# Computed density, density of states near the Fermi level and lattice parameter a for crystals of space group R3m

We calculated the density, density of states near the Fermi level and lattice parameter a of 6 crystals of space group R3m with HSE03 as implemented in the unnamed plane-wave code, and the table that follows reports the values obtained. The column giving the mean atomic mass is determined by the formula of each crystal rather than by the calculations.

| crystal | mean atomic mass (u) | density (g/cm³) | DOS within 0.2 eV of the Fermi level (states/eV per atom) | a (Å) |
|---|---|---|---|---|
| In2CuAu2Sb | 134.81 | 9.937 | 0.32 | 4.528 |
| Ga3InBSb5 | 94.36 | 5.603 | 0.04 | 4.277 |
| In2Au2SnSb | 144.01 | 9.584 | 0.33 | 4.610 |
| Ga3InBBi5 | 137.97 | 7.365 | 0.10 | 4.430 |
| Ga3InBAs5 | 70.94 | 5.306 | 0.02 | 3.961 |
| In2Au2PdSb | 141.96 | 10.363 | 0.37 | 4.566 |

Crystals with a higher density of states near the Fermi level tend to have a larger lattice parameter a as well, although the trend is not strict. One pair that departs from this trend is In2Au2PdSb and In2Au2SnSb. Although the density of states near the Fermi level of In2Au2PdSb is higher (0.37 states/eV per atom compared with 0.33 states/eV per atom), its lattice parameter a of 4.566 Å is smaller than the 4.610 Å found for In2Au2SnSb. If only the 3 crystals that contain boron are considered, the average lattice parameter a is 4.223 Å, whereas the other crystals give an average of 4.568 Å. When one element is exchanged for the next one down its group, as in Ga3InBAs5 3.961 Å, Ga3InBSb5 4.277 Å, Ga3InBBi5 4.430 Å, the lattice parameter a increases at each step. The calculations leave open whether each crystal can be made in practice, and some of them exist only on paper.